## Point defects in crystals that contain selenium, calculated maximum gap near the Fermi level and substitution energy

Calculated maximum gap near the Fermi level and substitution energy of 7 point defects in crystals that contain selenium (r2SCAN+D3(BJ), GPAW).

```
crystal,crystal structure,defect,max. gap near the Fermi level (eV),substitution energy (eV)
HfSe2,CdI2 type,"S-doped, cell of 27 atoms",0.82,-0.496
WMoTe2SeS,Cm,"Ta-doped, cell of 24 atoms",0.54,-0.254
HgSe,P3_221,"Cl-doped, cell of 24 atoms",0.68,0.022
HfSnSe4,P-3m1,"I-doped, cell of 24 atoms",0.75,0.513
Sn2SeS3,P3m1,"Te-doped, cell of 36 atoms",1.00,0.892
SnSe2,CdI2 type,"Bi-doped, cell of 27 atoms",0.85,1.865
MoSeS,P-6m2,"Sb-doped, cell of 24 atoms",0.36,4.864
```

The highest substitution energy belongs to Sb-doped MoSeS, at 4.864 eV. The lowest substitution energy belongs to S-doped HfSe2, at −0.496 eV. These entries show no clear dependence of the substitution energy on the maximum gap near the Fermi level. The energies given are for neutral defects, taking the pure elements as the source and sink of atoms.